**Gap between filled and empty levels and maximum atomic spin moment across point defects in crystals that contain tantalum**

The table below lists the gap between filled and empty levels and maximum atomic spin moment of 8 point defects in crystals that contain tantalum, all calculated with HSE06@PBE in GPAW. Before these calculations, the structures had been relaxed with a different method, PBEsol.

<table>
<tr><th>crystal</th><th>crystal structure</th><th>defect</th><th>gap between filled and empty levels (eV)</th><th>max. spin moment of an atom (μB)</th></tr>
<tr><td>YTaO4</td><td>P2/c</td><td>6.25% P</td><td>1.625</td><td>0.21</td></tr>
<tr><td>LaTaO4</td><td>Cmc2_1</td><td>Ru-doped, cell of 24 atoms</td><td>2.394</td><td>1.89</td></tr>
<tr><td>LiTaO3</td><td>Cmcm</td><td>Mo-doped, cell of 30 atoms</td><td>2.962</td><td>0.79</td></tr>
<tr><td>Mg2TaMoO6</td><td>R3</td><td>Mg-on-Ta antisite, cell of 40 atoms</td><td>1.138</td><td>2.24</td></tr>
<tr><td>Li2TaNbO6</td><td>R3</td><td>W-doped, cell of 40 atoms</td><td>1.417</td><td>0.58</td></tr>
<tr><td>RbTaO3</td><td>C2/m</td><td>8.33% N</td><td>2.013</td><td>0.25</td></tr>
<tr><td>TaBO4</td><td>I4_1/amd</td><td>W-doped, cell of 36 atoms</td><td>2.213</td><td>0.67</td></tr>
<tr><td>LaLuTa2O8</td><td>C2</td><td>Ta interstitial, cell of 25 atoms</td><td>0.948</td><td>0.33</td></tr>
</table>

The largest maximum atomic spin moment in the table belongs to the Mg-on-Ta antisite in Mg2TaMoO6 (2.24 μB). The smallest belongs to YTaO4 with 6.25% P (0.21 μB). Gap between filled and empty levels and maximum atomic spin moment don't seem to be connected in any obvious way here.